# Crystals that contain sodium: mean nearest-neighbour distance, minimum optical phonon frequency and density

The following table gathers the mean nearest-neighbour distance, minimum optical phonon frequency and density of 15 crystals that contain sodium. All values come from calculations with PBE, carried out in GPAW.

| crystal | structure | mean nearest-neighbour distance (Å) | min. optical phonon at Γ (cm⁻¹) | density (g/cm³) |
|---|---|---|---|---|
| K2Na2PBr | P4mm | 3.030 | 45.18 | 2.05 |
| Na2Tl2PBr | P4mm | 2.907 | -60.08 | 5.18 |
| NaCaLaI6 | P312 | 3.191 | 29.18 | 4.08 |
| NaAg2 | cubic Laves | 2.998 | 59.12 | 6.15 |
| Cs2NaYF6 | Fm-3m | 2.421 | 62.53 | 4.22 |
| CsNaMnH6 | F-43m | 1.957 | -306.95 | 2.40 |
| Cs2NaBiF6 | Fm-3m | 2.500 | 40.78 | 4.99 |
| Na2HCl | P4/mbm | 2.501 | -87.96 | 1.81 |
| NaCl | P6_3/mmc | 2.753 | 83.78 | 1.74 |
| NaBi | P4/mmm | 3.449 | 97.00 | 6.63 |
| NaScSn | half-Heusler | 2.938 | 103.84 | 3.97 |
| NaLiC2 | Imm2 | 1.826 | 169.59 | 1.46 |
| NaCaLaBr6 | P312 | 2.959 | 34.01 | 3.61 |
| NaBiBr2F2 | P4mm | 2.671 | -42.51 | 5.89 |
| K3NaCr2O8 | P-3m1 | 1.939 | 26.94 | 2.65 |

The minimum optical phonon frequency ranges from -306.95 cm⁻¹ for CsNaMnH6 up to 169.59 cm⁻¹ for NaLiC2. Comparing the mean nearest-neighbour distance with the minimum optical phonon frequency, we find no clear pattern connecting the two for these crystals. As we read down the table of phonon frequencies, we should keep in mind that a negative value denotes an imaginary frequency, and that this signals an unstable structure in the form considered.